### A table of boron interstitials and their defect formation energy and maximum shift of a host atom

Below are calculated defect formation energy and maximum shift of a host atom for 8 boron interstitials. The calculations used PET-MAD-S 1.6 and ran in UPET 0.3.1.

| crystal | crystal structure | defect | defect formation energy (eV) | max. shift of a host atom (Å) |
|---|---|---|---|---|
| Ti8C5 | R-3m | B interstitial, cell of 27 atoms | -0.608 | 0.05 |
| V15Ru | Pm-3m | B interstitial, cell of 33 atoms | 0.121 | 0.49 |
| HfTiMo2N2 | Pm | B interstitial, cell of 25 atoms | 0.156 | 0.16 |
| Ge | Pm-3m | B interstitial, cell of 33 atoms | 1.963 | 0.06 |
| Al3Pd2 | P-3m1 | B interstitial, cell of 31 atoms | 2.342 | 0.20 |
| W2MoN3 | R32 | B interstitial, cell of 25 atoms | 3.092 | 0.72 |
| TiTaCN | R3m | B interstitial, cell of 29 atoms | 3.316 | 0.62 |
| Ti4NbN5 | C2/m | B interstitial, cell of 31 atoms | 4.819 | 0.52 |

The defect formation energy and the maximum shift of a host atom tend to rise together. Where the defect formation energy is higher, the maximum shift of a host atom is usually larger too. The tendency does not hold for the B interstitial in Ge and the B interstitial in V15Ru. With 1.963 eV against 0.121 eV, the B interstitial in Ge has the higher defect formation energy, but with 0.06 Å against 0.49 Å, its maximum shift of a host atom is smaller. Likewise, compare the B interstitial in Ti4NbN5 with the B interstitial in W2MoN3. The defect formation energy is 4.819 eV for the B interstitial in Ti4NbN5 and 3.092 eV for the B interstitial in W2MoN3. The maximum shift of a host atom is 0.52 Å for the B interstitial in Ti4NbN5 and 0.72 Å for the B interstitial in W2MoN3. Here the crystal with the higher defect formation energy has the maximum shift of a host atom that is smaller. Split the table in two. The 4 crystals that contain nitrogen average 2.846 eV in defect formation energy, the rest 0.955 eV.